### Change in volume per atom and distance to the site's neighbours of arsenic-doped crystals that contain germanium

The following 13 arsenic-doped crystals that contain germanium are listed with their change in volume per atom and distance to the site's neighbours, as calculated with SevenNet-0 in the program SevenNet.

| crystal | crystal structure | defect | change in volume (%) | mean distance to neighbours (Å) |
|---|---|---|---|---|
| GeC | zinc blende | As-doped, cell of 32 atoms | 4.3 | 2.34 |
| SiGe5 | P3m1 | As-doped, cell of 36 atoms | 0.7 | 2.53 |
| Ge2Sn3 | R-3m | As-doped, cell of 30 atoms | 0.6 | 2.68 |
| Ru4Si3Ge | R3 | As-doped, cell of 32 atoms | 0.5 | 2.77 |
| Si2Ge | Cm | As-doped, cell of 24 atoms | 0.5 | 2.46 |
| GeSn | wurtzite | As-doped, cell of 48 atoms | 0.4 | 2.74 |
| CaPd2Ge2 | I4/mmm | As-doped, cell of 25 atoms | 0.1 | 2.57 |
| Ti6SiGe2 | P-62m | As-doped, cell of 54 atoms | 0.1 | 2.62 |
| SiGe2 | Pm | As-doped, cell of 24 atoms | 0.1 | 2.46 |
| Fe3Ge | Cu3Au type | As-doped, cell of 32 atoms | 0.0 | 2.60 |
| SiGe | Imm2 | As-doped, −1.2% biaxial strain in the (110) plane, cell of 32 atoms | 0.0 | 2.43 |
| Si5Ge4Sn3 | P3m1 | As-doped, cell of 36 atoms | 0.0 | 2.46 |
| CoNiRuGe6 | P3m1 | As-doped, cell of 36 atoms | −0.9 | 2.83 |

The distance to the site's neighbours does not follow the change in volume per atom in any clear way for these crystals.